### Crystals that contain lead: minimum direct gaps

This table collects 11 crystals that contain lead together with their minimum direct gaps. The values come from calculations with HSE06, run in PySCF. Keep in mind that the structures were first relaxed with PBEsol, and only then were the values calculated with another method. The mean atomic mass is worked out from the formula, not from the calculations.

```json
[
  {"crystal": "Pb3Se2S", "structure": "P-3m1", "minimum direct gap (eV)": 0.7, "mean atomic mass (u)": 135},
  {"crystal": "Cd3PbSe4", "structure": "Amm2", "minimum direct gap (eV)": 1.8, "mean atomic mass (u)": 108},
  {"crystal": "PbF2", "structure": "fluorite", "minimum direct gap (eV)": 5.7, "mean atomic mass (u)": 82},
  {"crystal": "CdPbTeSe", "structure": "P3m1", "minimum direct gap (eV)": 1.4, "mean atomic mass (u)": 132},
  {"crystal": "PbTiO3", "structure": "Amm2", "minimum direct gap (eV)": 3.5, "mean atomic mass (u)": 61},
  {"crystal": "ZrGePb2N4", "structure": "Cm", "minimum direct gap (eV)": 3.0, "mean atomic mass (u)": 79},
  {"crystal": "Cd3PbTe4", "structure": "Amm2", "minimum direct gap (eV)": 1.5, "mean atomic mass (u)": 132},
  {"crystal": "Pb4TeSe2S", "structure": "C2/m", "minimum direct gap (eV)": 0.8, "mean atomic mass (u)": 143},
  {"crystal": "K2GePbO4", "structure": "C2", "minimum direct gap (eV)": 4.1, "mean atomic mass (u)": 53},
  {"crystal": "Zn2Pb2Te3S", "structure": "Pm", "minimum direct gap (eV)": 0.8, "mean atomic mass (u)": 120},
  {"crystal": "Cd3PbS4", "structure": "Amm2", "minimum direct gap (eV)": 2.4, "mean atomic mass (u)": 84}
]
```

As a general tendency, the mean atomic mass is lower where the minimum direct gap is larger. The trend is not followed by PbF2 and PbTiO3. The minimum direct gap of PbF2 is larger (5.7 eV, against 3.5 eV for PbTiO3), while the mean atomic mass of PbF2, at 82 u, is higher than the 61 u of PbTiO3.